### How lead-doped crystals that contain antimony compare: distance to the site's neighbours and change in volume per atom

VASP was used to compute the distance to the site's neighbours and change in volume per atom of 9 lead-doped crystals that contain antimony with r2SCAN. The table collects the results.

```
crystal      crystal structure                      defect  mean distance to neighbours (Å)  change in volume (%)
Ga5SbAs4                   R3m  Pb-doped, cell of 30 atoms                             2.75                 3.176
AlSb                  wurtzite  Pb-doped, cell of 36 atoms                             2.95                 1.893
RuSb2                     Pnnm  Pb-doped, cell of 24 atoms                             2.95                 0.852
InSb               zinc blende  Pb-doped, cell of 32 atoms                             2.98                 1.341
ZrCoSb            half-Heusler  Pb-doped, cell of 24 atoms                             2.69                 0.818
In4Sb3As                 P-43m  Pb-doped, cell of 32 atoms                             2.92                 1.220
In6SbAsP4                 C222  Pb-doped, cell of 24 atoms                             2.79                 1.854
Al5InSb3As3               P3m1  Pb-doped, cell of 48 atoms                             2.77                 0.989
AlInSbAs                   R3m  Pb-doped, cell of 32 atoms                             2.84                 1.292
```

At the top for change in volume per atom stands Pb-doped Ga5SbAs4, with 3.176 %. At the bottom stands Pb-doped ZrCoSb, with 0.818 %. The distance to the site's neighbours and the change in volume per atom vary here without a clear connection.